### Calculated volume per atom and band gap of crystals that contain fluorine

Calculations with PBE in the unnamed code give the volume per atom and band gap of the 17 crystals that contain fluorine listed in the table below. The mean atomic mass needs no calculation of this kind, since the formula determines it.

```
crystal,volume per atom (Å³),band gap (eV),mean atomic mass (u)
ScHF (half-Heusler),11.02,0.00,22
Na2MnFeF6 (C2/m),12.63,0.36,27
AlCuF4 (Cmmm),13.40,0.71,28
BaCdAsF (P4/nmm),23.97,0.98,86
Li2AuF5 (Cmcm),15.63,1.47,38
Li2MnF6 (P4_2/mnm),10.76,2.43,20
CsAlBrF2 (Imm2),31.30,2.89,56
Pb2BrClF2 (P4mm),22.44,3.02,95
CsGaBrF2 (Imm2),30.42,3.16,64
Cs2YAgF6 (Fm-3m),20.69,3.36,58
CaCd3F8 (Pm-3m),13.79,3.48,44
CaCdF4 (P4/mmm),13.85,4.09,38
NaHClF (R3m),19.08,4.74,20
Li2ClF (P3m1),15.55,5.24,17
RbF (rock salt),23.68,5.51,52
YF3 (Fm-3m),10.89,5.73,36
Cs2SiF6 (Fm-3m),20.88,6.86,45
```

On the whole, the mean atomic mass is higher where the volume per atom is larger. This is a tendency, not a strict law. The tendency does not hold for Li2ClF and YF3. Here the crystal with the larger volume per atom, Li2ClF (15.55 Å³ against 10.89 Å³), has the lower mean atomic mass: 17 u against 36 u. Taking the 3 crystals that contain bromine on their own, we find a mean volume per atom of 28.05 Å³. For the remaining crystals the mean is 16.13 Å³. Compare BaCdAsF and RbF, whose volume per atom values, 23.97 Å³ and 23.68 Å³, nearly coincide. The mean atomic mass is 86 u for BaCdAsF and 52 u for RbF, a clear difference.

PBE usually gives volumes slightly larger than measured, and so densities slightly too low.